## Density, formation energy and volume per atom of crystals of space group Pmm2

For 12 crystals of space group Pmm2, the density, formation energy and volume per atom were calculated with PBEsol. The calculations were run in VASP 6.6.1, and the results are collected in the table below. The column of mean atomic masses is derived from the formula, not from the calculations.

```
crystal       density (g/cm³)  formation energy (eV/atom)  mean atomic mass (u)  volume per atom (Å³)
CoCu2RhIr2              14.78                      0.1270                   112                 12.61
Cu2AgAu                 12.49                      0.0629                   108                 14.36
Zr3Ta3Sn2               11.09                     -0.1831                   132                 19.73
MnFe2Ni6Pd3              9.75                     -0.0654                    70                 11.89
TaWMo2P4                 9.73                     -0.7482                    85                 14.52
Si2Ge3Pb2C               6.39                      0.3661                    88                 22.75
SiSn3O8                  6.37                     -1.9300                    43                 11.12
Si2Ge3SnPbC              5.74                      0.3311                    76                 22.14
Ga2In2SbAs2P             5.34                     -0.1813                    84                 26.09
Ta3NbS10                 4.73                     -0.6567                    68                 23.97
MgCdSeS                  4.06                     -0.9446                    62                 25.32
ZrNb3O8                  3.70                     -2.7055                    41                 18.63
```

The table shows a tendency for the mean atomic mass to grow as the formation energy grows. The tendency does not hold for Si2Ge3SnPbC and Zr3Ta3Sn2: Si2Ge3SnPbC has the higher formation energy, 0.3311 eV/atom against -0.1831 eV/atom, but a lower mean atomic mass, 76 u against 132 u. The formation energy ranges from -2.7055 eV/atom for ZrNb3O8 to 0.3661 eV/atom for Si2Ge3Pb2C. With formation energies of -0.1831 eV/atom and -0.1813 eV/atom, Zr3Ta3Sn2 and Ga2In2SbAs2P are close in formation energy. In mean atomic mass they are far apart, at 132 u and 84 u.